### Films that contain aluminium and their density of states near the Fermi level and net spin moment per atom

Below you'll find the density of states near the Fermi level and net spin moment per atom of 12 films that contain aluminium. Everything was calculated in VASP 6.6.1 at the LDA level. The structures themselves were relaxed beforehand with PBEsol.

```json
[
  {"crystal": "Al2CoRu(110)", "crystal structure": "P4/mmm", "film": "4.1 Å", "DOS within 0.2 eV of the Fermi level (states/eV per atom)": 1.41, "net moment per atom (μB)": 0.22},
  {"crystal": "AlCoRu(001)", "crystal structure": "Cmcm", "film": "10.6 Å", "DOS within 0.2 eV of the Fermi level (states/eV per atom)": 1.27, "net moment per atom (μB)": 0.59},
  {"crystal": "AlNi3(311)", "crystal structure": "Cu3Au type", "film": "6.4 Å", "DOS within 0.2 eV of the Fermi level (states/eV per atom)": 1.18, "net moment per atom (μB)": 0.14},
  {"crystal": "AlFe(110)", "crystal structure": "CsCl type", "film": "8.3 Å", "DOS within 0.2 eV of the Fermi level (states/eV per atom)": 1.08, "net moment per atom (μB)": 0.60},
  {"crystal": "AlCoCu(110)", "crystal structure": "half-Heusler", "film": "7.7 Å", "DOS within 0.2 eV of the Fermi level (states/eV per atom)": 0.95, "net moment per atom (μB)": 0.45},
  {"crystal": "Ti4AlSi3(001)", "crystal structure": "–", "film": "10 Å, Al at the surface", "DOS within 0.2 eV of the Fermi level (states/eV per atom)": 0.92, "net moment per atom (μB)": 0.11},
  {"crystal": "AlCo(001)", "crystal structure": "C2/m", "film": "15.5 Å", "DOS within 0.2 eV of the Fermi level (states/eV per atom)": 0.92, "net moment per atom (μB)": 0.12},
  {"crystal": "TaMn2Al(110)", "crystal structure": "Heusler", "film": "4.2 Å", "DOS within 0.2 eV of the Fermi level (states/eV per atom)": 0.89, "net moment per atom (μB)": 0.72},
  {"crystal": "Al3Fe2(001)", "crystal structure": "I4/mmm", "film": "21.4 Å", "DOS within 0.2 eV of the Fermi level (states/eV per atom)": 0.86, "net moment per atom (μB)": 0.00},
  {"crystal": "VAl3(100)", "crystal structure": "I4/mmm", "film": "7.5 Å", "DOS within 0.2 eV of the Fermi level (states/eV per atom)": 0.78, "net moment per atom (μB)": 0.06},
  {"crystal": "Al2CoAg(110)", "crystal structure": "P4/mmm", "film": "6.0 Å", "DOS within 0.2 eV of the Fermi level (states/eV per atom)": 0.77, "net moment per atom (μB)": 0.05},
  {"crystal": "Al2CoCu(110)", "crystal structure": "P4/mmm", "film": "8.1 Å", "DOS within 0.2 eV of the Fermi level (states/eV per atom)": 0.56, "net moment per atom (μB)": 0.00}
]
```

Roughly speaking, crystals with a larger net spin moment per atom tend to have a higher density of states near the Fermi level too. One exception is TaMn2Al(110) against AlNi3(311): TaMn2Al(110) has the larger net spin moment per atom (0.72 μB versus 0.14 μB), but its density of states near the Fermi level is lower, 0.89 states/eV per atom versus 1.18 states/eV per atom.